Volume per atom and formation energy of crystals of space group P-3m1 that contain selenium: calculated values

Using VASP with PBEsol, I calculated the volume per atom and formation energy of 11 crystals of space group P-3m1 that contain selenium, and these are the values.

| crystal | volume per atom (Å³) | formation energy (eV/atom) |
|---|---|---|
| W2MoSe9 | 29.24 | 0.224 |
| Hg3Se2S | 22.09 | -0.082 |
| GeSn2Se3 | 24.66 | -0.372 |
| SnPb2TeSe2 | 29.26 | -0.442 |
| Cd3SeS2 | 20.60 | -0.506 |
| SnPb2Se3 | 27.56 | -0.507 |
| MgHfHg2Se4 | 25.83 | -0.599 |
| Ba2HfSnSe6 | 27.50 | -1.281 |
| Ba2HfTiSe6 | 25.96 | -1.563 |
| Ba2ZrHfSe6 | 27.27 | -1.613 |
| Hf2SeN2 | 14.61 | -1.799 |

Across these crystals, the volume per atom shows no clear dependence on the formation energy.